All 14 films with (001) faces in the table were run with PBEsol in the unnamed plane-wave code, and the columns give maximum atomic spin moment, density of states near the Fermi level and mean nearest-neighbour distance.

\begin{tabular}{lrrrrr}
\hline
crystal & crystal structure & film & max. spin moment of an atom (μB) & DOS within 0.2 eV of the Fermi level (states/eV per atom) & mean nearest-neighbour distance (Å) \\
\hline
NiPd(001) & C2/m & 17.3 Å & 0.9 & 1.53 & 2.50 \\
Co3Rh(001) & – & 14 Å, Rh at the surface & 1.7 & 1.43 & 2.45 \\
Co3Ni2Pt(001) & I4\_1/amd & 21.0 Å & 2.0 & 1.20 & 2.46 \\
Fe(001) & bcc & 17.0 Å & 2.8 & 1.13 & 2.41 \\
CoCu(001) & P2/m & 18.2 Å & 1.7 & 0.89 & 2.41 \\
FeNi2Cu(001) & – & 9 Å, Cu at the surface & 2.5 & 0.89 & 2.45 \\
FeCo(001) & Imma & 15.9 Å & 2.8 & 0.78 & 2.40 \\
TaFe2MoSi4(001) & – & 9 Å, Ta at the surface & 0.9 & 0.71 & 2.34 \\
SrNiO2(001) & Cmcm & 5.6 Å & 0.6 & 0.61 & 2.01 \\
Fe2MoB4(001) & Immm & 6.2 Å & 1.4 & 0.58 & 1.94 \\
Mn2ZnS3(001) & Immm & 10.7 Å & 3.9 & 0.48 & 2.39 \\
HfVO4(001) & P2\_1/c & 10.2 Å & 1.1 & 0.39 & 1.88 \\
Sr2VO4(001) & I4/mmm & 18.8 Å & 0.6 & 0.35 & 2.09 \\
GaMo4Se8(001) & F-43m & 5.1 Å & 0.1 & 0.33 & 2.44 \\
\hline
\end{tabular}

The largest mean nearest-neighbour distance in the table belongs to NiPd(001) at 2.50 Å, and the smallest to HfVO4(001) at 1.88 Å. There is a tendency for mean nearest-neighbour distance and density of states near the Fermi level to rise together: where the mean nearest-neighbour distance is larger, the density of states near the Fermi level is usually higher too. GaMo4Se8(001) goes against this: its mean nearest-neighbour distance is larger than that of TaFe2MoSi4(001) (2.44 Å against 2.34 Å), yet its density of states near the Fermi level is lower, 0.33 states/eV per atom against 0.71 states/eV per atom. Between Co3Rh(001) and GaMo4Se8(001) there is little difference in mean nearest-neighbour distance (2.45 Å vs. 2.44 Å), but a clear one in density of states near the Fermi level (1.43 states/eV per atom vs. 0.33 states/eV per atom).